**Crystals of space group P3m1: mean nearest-neighbour distance, net spin moment per atom and density**

This table holds calculated values of the mean nearest-neighbour distance, net spin moment per atom and density for 9 crystals of space group P3m1. The calculations were done in the unnamed code at the PBEsol level.

| crystal | mean nearest-neighbour distance (Å) | net moment per atom (μB) | density (g/cm³) |
|---|---|---|---|
| Mn3Au2PtSb3 | 2.69 | 1.524 | 10.0 |
| Co2Ni2PdPt | 2.48 | 0.925 | 12.2 |
| Mg3MnZn2O6 | 1.98 | 0.413 | 4.1 |
| Zr4TaV3C4N4 | 2.17 | 0.076 | 7.7 |
| Zr2TiMoN4 | 2.21 | 0.033 | 7.3 |
| Co2CuW | 2.48 | 0.601 | 12.4 |
| Sr3ZrTiRuO9 | 2.12 | 0.133 | 5.7 |
| ZrVCN | 2.15 | 0.072 | 6.6 |
| Hf3CrMo2N6 | 2.18 | 0.164 | 11.3 |

The highest density in the table belongs to Co2CuW (12.4 g/cm³). The lowest density belongs to Mg3MnZn2O6 (4.1 g/cm³). There is a general tendency for the mean nearest-neighbour distance to be larger in crystals whose density is higher. Compare Co2Ni2PdPt with Mn3Au2PtSb3. Although the density of Co2Ni2PdPt (12.2 g/cm³) is higher than that of Mn3Au2PtSb3 (10.0 g/cm³), the mean nearest-neighbour distance of Co2Ni2PdPt (2.48 Å) is smaller than that of Mn3Au2PtSb3 (2.69 Å). The 4 crystals that contain zirconium have a mean density of 6.8 g/cm³, while the others have a mean of 10.0 g/cm³.